### Crystals of space group Cmmm: mean nearest-neighbour distance, density and bulk modulus

Calculated values (PET-OMAD-S, UPET 0.3.1) of the mean nearest-neighbour distance, density and bulk modulus for 12 crystals of space group Cmmm follow.

```
crystal     mean nearest-neighbour distance (Å)  density (g/cm³)  bulk modulus (GPa)
YSc7N8                                    2.215              4.6                 196
HfTiN                                     2.119              9.8                 194
TiMo                                      2.653              7.8                 170
TiTaAl6                                   2.696              5.2                 113
ZrTi2TaSi4                                2.620              6.5                 138
NbMo3                                     2.704             10.0                 231
Li4BrCl3                                  2.556              2.6                  34
TiTa2NbRu4                                2.665             12.4                 241
VMo3                                      2.624              9.5                 239
Al4RuOs                                   2.590              8.0                 175
TaMo3                                     2.704             12.3                 239
W2MoS9                                    2.322              3.9                  74
```

The highest bulk modulus in the table belongs to TiTa2NbRu4 (241 GPa), the lowest to Li4BrCl3 (34 GPa). Where the density is higher, the bulk modulus is mostly higher too. An exception: TiMo, with density 7.8 g/cm³, has a bulk modulus of 170 GPa, while YSc7N8, with density 4.6 g/cm³, has 196 GPa. So TiMo has the higher density, but its bulk modulus is lower. Replacing one element by the next one down its group does not change the bulk modulus in one direction: VMo3 239 GPa, NbMo3 231 GPa, TaMo3 239 GPa.